The table lists density of states near the Fermi level and work function for 20 films that contain aluminium, all calculated with PBE in SIESTA. These calculations use geometries relaxed earlier with PBEsol.

| crystal | crystal structure | film | DOS within 0.2 eV of the Fermi level (states/eV per atom) | work function (eV) |
|---|---|---|---|---|
| AlB2(11-20) | P6/mmm | 6.0 Å | 0.233 | 4.770 |
| Al3Ag(001) | C2/m | 14.4 Å | 0.344 | 3.884 |
| AlCu(100) | – | 9 Å, Al at the surface | 0.348 | 3.828 |
| Al3Cu4(11-20) | R-3m | 4.0 Å | 0.357 | 4.134 |
| AlAs(001) | rock salt | 13.1 Å | 0.390 | 4.646 |
| Al5Ga(100) | C2/m | 6.0 Å | 0.414 | 4.211 |
| AlNi(110) | CsCl type | 12.1 Å | 0.475 | 4.570 |
| HfAl2(10-10) | P6_3/mmc | 9.0 Å | 0.478 | 3.595 |
| AlIr(110) | CsCl type | 6.3 Å | 0.518 | 4.888 |
| Ti2AlN(11-20) | P6_3/mmc | 7.4 Å | 0.625 | 2.887 |
| NbAl3(100) | I4/mmm | 5.7 Å | 0.663 | 4.108 |
| ScAlAg2(110) | Heusler | 4.6 Å | 0.666 | 3.455 |
| TiAl2Ni3(11-20) | P-3m1 | 4.1 Å | 0.705 | 4.299 |
| MnAl2Co(110) | P4/mmm | 7.9 Å | 0.787 | 4.515 |
| TiAlCoNi(110) | P4mm | 4.1 Å | 0.800 | 4.121 |
| Ti2AlCo2Ir(010) | Amm2 | 5.6 Å | 0.911 | 4.006 |
| TaAlCo2(110) | P4/mmm | 9.8 Å | 0.914 | 4.231 |
| Nb2Al(11-20) | P6_3/mmc | 7.0 Å | 0.925 | 4.258 |
| AlFe(110) | CsCl type | 10.1 Å | 0.970 | 4.381 |
| AlGaRu2(110) | P4/mmm | 6.3 Å | 0.979 | 4.521 |

Plotted against the work function, the density of states near the Fermi level would show no clear pattern for these entries. Matching work function does not mean matching density of states near the Fermi level here. Al5Ga(100) (4.211 eV) has a density of states near the Fermi level of 0.414 states/eV per atom, Nb2Al(11-20) (4.258 eV) one of 0.925 states/eV per atom.